# The density of states near the Fermi level, change in volume per atom and substitution energy of point defects in crystals that contain silicon

Calculations with PBEsol in VASP give the density of states near the Fermi level, change in volume per atom and substitution energy of 7 point defects in crystals that contain silicon, collected in the table.

```
crystal   crystal structure                                                                defect  DOS within 0.4 eV of the Fermi level (states/eV per atom)  change in volume (%)  substitution energy (eV)
Si7Ge                  R-3m  As-doped, +0.8% biaxial strain in the (0001) plane, cell of 32 atoms                                                       0.45                  0.16                    -0.267
ZrCuSi2              P4/nmm                                            Al-doped, cell of 32 atoms                                                       0.42                  0.55                     0.607
CoPdSi4              P4/mmm                                            Fe-doped, cell of 24 atoms                                                       0.30                 -2.58                    -0.319
CoSi2                  R-3m  Fe-doped, −2.25% biaxial strain in the (111) plane, cell of 24 atoms                                                       0.40                  0.28                     0.622
TaW2Si6                C2/m                                            Hf-doped, cell of 45 atoms                                                       0.23                  0.63                     0.308
Pt2Si                I4/mmm                                            Ge-doped, cell of 24 atoms                                                       0.27                  0.91                     1.093
Si5Ge3C2                R3m                                             P-doped, cell of 30 atoms                                                       0.18                  4.23                    -1.662
```

Among these crystals, the density of states near the Fermi level of As-doped Si7Ge is highest, at 0.45 states/eV per atom. That of P-doped Si5Ge3C2 is lowest, at 0.18 states/eV per atom. Crystals with a larger change in volume per atom tend to have a lower density of states near the Fermi level. Al-doped ZrCuSi2 departs from this trend: its change in volume per atom of 0.55 % exceeds the -2.58 % of Fe-doped CoPdSi4, yet its density of states near the Fermi level of 0.42 states/eV per atom is higher than the 0.30 states/eV per atom of Fe-doped CoPdSi4. The defects considered carry no charge. Their energies are given for atoms exchanged with the pure elements.